Here we turn to 7 crystals that contain silver, whose mean nearest-neighbour distance, bulk modulus, effective electron mass and longitudinal speed of sound were calculated with PBE. All calculations were made in CP2K, and the table below sets out the results.

```
crystal,structure,mean nearest-neighbour distance (Å),bulk modulus (GPa),electron mass (mₑ),longitudinal speed of sound (km/s)
LiTa2AgO6,R32,2.05,146.7,0.577,5.5
ScAgS2,R3m,2.52,66.9,0.734,4.8
AgSbS2,R3m,2.60,54.5,0.165,3.9
CsKGaAgF6,F-43m,2.24,42.9,0.466,3.5
Cs2AgAsCl6,Fm-3m,2.80,25.2,0.340,3.2
Li2NbAgS4,P-42m,2.39,14.0,1.213,3.1
NbAg3S4,P-43m,2.43,22.2,1.328,3.1
```

On the whole, the longitudinal speed of sound is higher where the bulk modulus is higher. This is a tendency, not a strict law.

Calculations of this kind do not show whether all of these crystals can be made, and some of them exist only on paper.